**Static permittivity, mean nearest-neighbour distance, Debye temperature and electronic permittivity for a set of crystals that contain aluminium**

Unnamed-code calculations at the r2SCAN level gave the static permittivity, mean nearest-neighbour distance, Debye temperature and electronic permittivity of 10 crystals that contain aluminium shown in the table.

```
crystal            static relative permittivity  mean nearest-neighbour distance (Å)  elastic Debye temperature (K)  electronic relative permittivity
Al2GaN3 (P3m1)                             8.69                                1.901                         812.30                             4.564
AlP (zinc blende)                          9.50                                2.372                         567.09                             7.325
Al3AsP2 (P3m1)                             9.73                                2.385                         498.42                             7.603
InAlN2 (P-4m2)                            10.13                                1.975                         557.10                             5.668
ScAlGa2N4 (P-42m)                         10.37                                1.942                         607.47                             5.521
ScAl2InN4 (P3m1)                          10.46                                1.959                         563.44                             5.337
AlGa2AsP2 (P3m1)                          11.21                                2.380                         434.00                             9.143
Sc2AlIn3N6 (Cm)                           11.40                                2.020                         452.79                             6.223
ScAlO3 (R3c)                              14.86                                1.910                         803.92                             3.906
Ba2TaAlO6 (Fm-3m)                         24.33                                2.149                         527.68                             4.313
```

The highest Debye temperature in the table is that of Al2GaN3, 812.30 K, and the lowest is that of AlGa2AsP2, 434.00 K. The mean nearest-neighbour distance and the Debye temperature tend to change in opposite directions: crystals with a larger mean nearest-neighbour distance mostly have a lower Debye temperature.

AlP has a larger mean nearest-neighbour distance than InAlN2 (2.372 Å against 1.975 Å), but its Debye temperature is higher (567.09 K against 557.10 K). Separating the 3 crystals that contain phosphorus from the others gives mean Debye temperatures of 499.84 K and 617.81 K, respectively.